### Calculated maximum shift of a host atom and outward shift of the neighbours of molybdenum vacancies

This table gathers calculated values of the maximum shift of a host atom and outward shift of the neighbours for 13 molybdenum vacancies. All of them come from MACE-MPA-0 calculations run in MACE.

| crystal | crystal structure | defect | max. shift of a host atom (Å) | mean outward shift of neighbours (Å) |
|---|---|---|---|---|
| Ru7Mo | Cmm2 | Mo vacancy, cell of 31 atoms | 0.05 | 0.0 |
| GaMo3 | Pm-3n | Mo vacancy, cell of 31 atoms | 0.09 | 0.0 |
| NbWMo | P3m1 | Mo vacancy, cell of 26 atoms | 0.12 | 0.0 |
| TaMoN2 | P-3m1 | Mo vacancy, cell of 35 atoms | 0.32 | 0.1 |
| Al5CuWMo | P4/mmm | Mo vacancy, cell of 31 atoms | 0.28 | 0.0 |
| MoN | P6_3mc | Mo vacancy (site 2 of 2), cell of 31 atoms | 0.14 | 0.0 |
| MoO2 | P4_2/mnm | Mo vacancy, cell of 23 atoms | 0.32 | 0.2 |
| WMoSi4 | P4/mmm | Mo vacancy, cell of 23 atoms | 0.03 | 0.0 |
| AlW3Mo2N6 | Cm | Mo vacancy (site 2 of 2), cell of 35 atoms | 0.14 | 0.0 |
| Mo2N | P6_3/mmc | Mo vacancy, cell of 23 atoms | 0.19 | 0.0 |
| Ti2Mo2CN | I-4m2 | Mo vacancy, cell of 29 atoms | 0.17 | 0.0 |
| CrMo3N4 | P-3m1 | Mo vacancy (site 1 of 2), cell of 31 atoms | 0.22 | 0.0 |
| MoP | P6_3/mmc | Mo vacancy (site 2 of 2), cell of 31 atoms | 0.08 | -0.1 |

Comparing the columns shows that a larger maximum shift of a host atom mostly accompanies a larger outward shift of the neighbours, even if the pattern has exceptions. A counterexample appears with the Mo vacancy in WMoSi4 and the Mo vacancy in MoP: with 0.0 Å against -0.1 Å, the Mo vacancy in WMoSi4 has the larger outward shift of the neighbours, and still its maximum shift of a host atom is smaller, at 0.03 Å compared with 0.08 Å.